Here we look at 12 crystals that contain phosphorus. Their longitudinal speed of sound, effective electron mass, Poisson's ratio and Young's modulus were calculated in VASP with PBE, and the table below shows the results.

| crystal | structure | longitudinal speed of sound (km/s) | electron mass (mₑ) | Poisson's ratio | Young's modulus (GPa) |
|---|---|---|---|---|---|
| Li2AsPSe4 | P1 | 3.06 | 0.337 | 0.212 | 33.5 |
| KPH2 | P2_1/m | 3.36 | 0.379 | 0.339 | 10.4 |
| KBa4P3O | I4/mcm | 3.58 | 0.781 | 0.251 | 45.7 |
| Na6SbPS8 | P-4 | 3.84 | 0.576 | 0.294 | 27.4 |
| GaCuPCl | R3m | 4.83 | 0.166 | 0.278 | 72.2 |
| Ga2AsP | P-4m2 | 5.31 | 0.054 | 0.227 | 112.0 |
| Al3GaSb2P2 | P-4m2 | 5.41 | 0.144 | 0.258 | 90.8 |
| AlGaInP3 | P3m1 | 5.84 | 0.122 | 0.257 | 103.7 |
| Mg2SiSnP4 | I-4 | 6.06 | 0.511 | 0.295 | 78.9 |
| AlGa2P3 | P3m1 | 6.49 | 0.389 | 0.238 | 123.6 |
| Al4AsP3 | P-4m2 | 7.23 | 0.316 | 0.259 | 113.9 |
| FeP2 | Pnnm | 8.68 | 1.243 | 0.168 | 360.9 |

As for the effective electron mass, the two ends of the range are marked by FeP2 with 1.243 mₑ and by Ga2AsP with 0.054 mₑ. For this set of crystals, the effective electron mass neither rises nor falls in any recognisable way with the Young's modulus. Averaged over the 5 crystals that contain gallium, the effective electron mass comes to 0.175 mₑ, compared with 0.592 mₑ for the rest of the table.